Table 1 gives calculated values of lattice parameter a, minimum direct gap and maximum zone-centre phonon frequency without LO shift for 14 crystals with the half-Heusler structure. The calculations used r2SCAN and were run in VASP.

| crystal | a (Å) | minimum direct gap (eV) | max. phonon at Γ, no LO shift (cm⁻¹) |
|---|---|---|---|
| RbNaSe | 7.5483 | 2.40 | 126 |
| BaIBr | 8.0780 | 4.56 | 93 |
| HfCoBi | 6.1438 | 1.65 | 219 |
| VFeP | 5.3052 | 1.27 | 373 |
| NbRhPb | 6.2533 | 1.27 | 206 |
| NbRhGe | 5.9408 | 1.29 | 244 |
| ZrIrSb | 6.3314 | 2.05 | 203 |
| LuNiSb | 6.2330 | 1.29 | 189 |
| ZrSO | 5.7575 | 1.92 | 376 |
| ZrPtGe | 6.1711 | 2.16 | 212 |
| NbRhSi | 5.8765 | 1.07 | 291 |
| ScNiP | 5.6564 | 1.40 | 314 |
| VFeSb | 5.7545 | 1.23 | 281 |
| ZrCoAs | 5.8042 | 2.16 | 253 |

At 376 cm⁻¹, the maximum zone-centre phonon frequency without LO shift of ZrSO is the highest in the set. At 93 cm⁻¹, that of BaIBr is the lowest. Where the lattice parameter a is larger, the maximum zone-centre phonon frequency without LO shift is usually lower. The trend does not hold for ZrSO relative to ScNiP. The lattice parameter a is larger for ZrSO (5.7575 Å) than for ScNiP (5.6564 Å). The maximum zone-centre phonon frequency without LO shift of ZrSO (376 cm⁻¹) is nonetheless higher than that of ScNiP (314 cm⁻¹). A similar lattice parameter a does not imply a similar maximum zone-centre phonon frequency without LO shift. ZrSO and ZrCoAs have lattice parameters a of 5.7575 Å and 5.8042 Å but maximum zone-centre phonon frequencies without LO shift of 376 cm⁻¹ and 253 cm⁻¹.